Point defects in crystals that contain hafnium: maximum shift of a host atom, outward shift of the neighbours and defect formation energy

Each of the 10 point defects in crystals that contain hafnium below appears with its maximum shift of a host atom, outward shift of the neighbours and defect formation energy. The values come from calculations with PBEsol in Quantum ESPRESSO.

| crystal | crystal structure | defect | max. shift of a host atom (Å) | mean outward shift of neighbours (Å) | defect formation energy (eV) |
|---|---|---|---|---|---|
| HfTi3N4 | R-3m | N vacancy (next to 6 Ti), cell of 31 atoms | 0.081 | 0.1 | 2.9 |
| Zr2HfCN2 | P-3m1 | N-on-C antisite, cell of 24 atoms | 0.019 | 0.0 | -1.9 |
| Zr2Hf3N5 | C2/m | N vacancy (next to 2 Hf and 4 Zr), cell of 29 atoms | 0.057 | 0.0 | 3.5 |
| Hf2Ta3C5 | C2/m | C vacancy (next to 3 Hf and 3 Ta), cell of 29 atoms | 0.101 | 0.1 | 0.9 |
| ZrHfO4 | P2_1/m | O vacancy (site 1 of 4), cell of 23 atoms | 0.117 | -0.1 | 5.9 |
| Ba2HfTiO6 | Fm-3m | O vacancy, cell of 39 atoms | 0.100 | 0.1 | 6.2 |
| Hf2NbN3 | Immm | N vacancy (site 2 of 2), cell of 29 atoms | 0.102 | 0.0 | 3.1 |
| Hf3InN4 | Pm-3m | Hf-on-In antisite, cell of 32 atoms | 0.050 | 0.0 | -4.8 |
| ZrHf2TiO8 | Pm | Zr-on-Hf antisite (site 2 of 2), cell of 24 atoms | 0.015 | 0.0 | 0.3 |
| HfTaC2 | R-3m | Ta vacancy, cell of 27 atoms | 0.102 | 0.1 | 6.7 |

At the top of the range in defect formation energy stands the Ta vacancy in HfTaC2 with 6.7 eV. At the bottom stands the Hf-on-In antisite in Hf3InN4 with -4.8 eV. The defect formation energy and the maximum shift of a host atom mostly rise together in this table. The N vacancy in Zr2Hf3N5 and the C vacancy in Hf2Ta3C5 run against this trend: the N vacancy in Zr2Hf3N5 has the higher defect formation energy (3.5 eV against 0.9 eV), yet its maximum shift of a host atom is smaller, 0.057 Å against 0.101 Å. The 5 crystals that contain nitrogen have a mean defect formation energy of 0.6 eV, the others one of 4.0 eV. The defects are neutral, and their energies refer to atoms exchanged with the pure elements.